Comparison of crystals that contain mercury by formation energy, volume per atom and density

Here you will find 8 crystals that contain mercury with their formation energy, volume per atom and density, each value calculated using PBEsol as implemented in VASP.

| crystal | structure | formation energy (eV/atom) | volume per atom (Å³) | density (g/cm³) |
|---|---|---|---|---|
| MgHg3O4 | Pm | −0.8301 | 16.0 | 8.96 |
| CuHg3 | Cu3Au type | 0.1932 | 19.2 | 14.39 |
| Cu2HgSnSe4 | I-42m | −0.2588 | 24.2 | 6.53 |
| Zn5HgTe3Se3 | P3m1 | −0.4330 | 26.1 | 6.07 |
| Ag2HgSiTeSe3 | Cm | −0.1832 | 26.4 | 6.37 |
| HgBiAs | R3m | 0.0809 | 27.3 | 9.83 |
| K2Hg7 | P-3m1 | −0.2308 | 27.9 | 9.82 |
| Sr3Ca3Hg4 | Amm2 | −0.4945 | 32.3 | 6.10 |

- At 32.3 Å³, Sr3Ca3Hg4 tops the table in volume per atom, while MgHg3O4 sits at the bottom with 16.0 Å³.
- In this table the volume per atom and the density show no clear relation to each other.
- Mean atomic mass in u, divided by volume per atom in Å³, and multiplied by 1.6605: that is the density in g/cm³.